Maximum atomic spin moment and gap between filled and empty levels for a set of point defects in crystals that contain phosphorus

This entry covers 7 point defects in crystals that contain phosphorus. Their maximum atomic spin moment and gap between filled and empty levels were calculated with LAK, using VASP. Before these calculations, each structure had been relaxed with r2SCAN.

\begin{tabular}{lrrrr}
\hline
crystal & crystal structure & defect & max. spin moment of an atom (μB) & gap between filled and empty levels (eV) \\
\hline
Al4SbAs2P & Pm & P vacancy, cell of 31 atoms & 0.105 & 0.3 \\
Na4HgP2 & R-3m & Sn-doped, cell of 28 atoms & 0.278 & 0.0 \\
Al4PN3 & Pm & Si-doped, cell of 32 atoms & 0.216 & 0.7 \\
NaCdP & P6\_3mc & P interstitial, cell of 25 atoms & 0.166 & 0.0 \\
Na6AsPS8 & P-4 & As-on-S antisite (next to 1 P), cell of 32 atoms & 0.365 & 0.9 \\
Al4SbP3 & Amm2 & P vacancy (site 1 of 2), cell of 31 atoms & 0.074 & 0.0 \\
Zn2PHO5 & P-1 & 12.5\% Sb & 0.351 & 1.6 \\
\hline
\end{tabular}

Of all entries, the As-on-S antisite in Na6AsPS8 shows the largest maximum atomic spin moment (0.365 μB). The smallest maximum atomic spin moment belongs to the P vacancy in Al4SbP3 (0.074 μB). A larger maximum atomic spin moment usually goes with a larger gap between filled and empty levels here. This is a tendency, not a strict rule.

Compare Sn-doped Na4HgP2 with the P vacancy in Al4SbAs2P. The maximum atomic spin moment of Sn-doped Na4HgP2 is larger, at 0.278 μB versus 0.105 μB. Its gap between filled and empty levels, at 0.0 eV versus 0.3 eV, is smaller all the same. The mean maximum atomic spin moment is 0.132 μB for the 3 crystals that contain aluminium. It is 0.290 μB for the remaining ones.